**Table of effective electron mass, formation energy and band gap for crystals that contain nitrogen**

Here 10 crystals that contain nitrogen are listed with effective electron mass, formation energy and band gap. These values were calculated in CP2K with PBE. The column of mean atomic mass needs no calculation. The formula fixes it.

| crystal | electron mass (mₑ) | mean atomic mass (u) | formation energy (eV/atom) | band gap (eV) |
|---|---|---|---|---|
| NaYZnN2 (I4mm) | 0.670 | 41.1 | −0.57 | 0.9 |
| AlGaN2O8 (C2) | 0.640 | 21.1 | −0.73 | 4.1 |
| Hf3Si3N8 (Pm) | 0.621 | 52.3 | −1.23 | 2.2 |
| La3Sc2InN6 (P3m1) | 0.482 | 58.8 | −1.11 | 0.5 |
| Al3PN2 (Cmc2_1) | 0.389 | 23.3 | −1.06 | 2.6 |
| HfSi3GeSnN8 (Pm) | 0.370 | 40.4 | −0.56 | 2.0 |
| Hf3Ge3N8 (P-6) | 0.321 | 61.8 | −0.75 | 1.4 |
| Mg4HfN4 (P-43m) | 0.319 | 36.9 | −0.68 | 2.1 |
| Al4InN5 (R3m) | 0.276 | 29.3 | −1.03 | 1.3 |
| Cd2SiSnN4 (Pc) | 0.138 | 53.5 | −0.08 | 0.7 |

In most pairs of crystals, the one with the larger band gap has the lower mean atomic mass. Compare Hf3Si3N8 with Al4InN5. The band gap of Hf3Si3N8 is larger: 2.2 eV against 1.3 eV. The mean atomic mass of Hf3Si3N8 is higher: 52.3 u against 29.3 u. The comparison of Hf3Ge3N8 with NaYZnN2 gives one more exception. The band gap is 1.4 eV for Hf3Ge3N8 and 0.9 eV for NaYZnN2, so Hf3Ge3N8 has the larger value. The mean atomic mass is 61.8 u for Hf3Ge3N8 and 41.1 u for NaYZnN2, which makes it higher for Hf3Ge3N8. The band gap is largest for AlGaN2O8 (4.1 eV). It is smallest for La3Sc2InN6 (0.5 eV). The mean band gap is 2.7 eV for crystals that contain aluminium. There are 3 of them. The remaining crystals average 1.4 eV.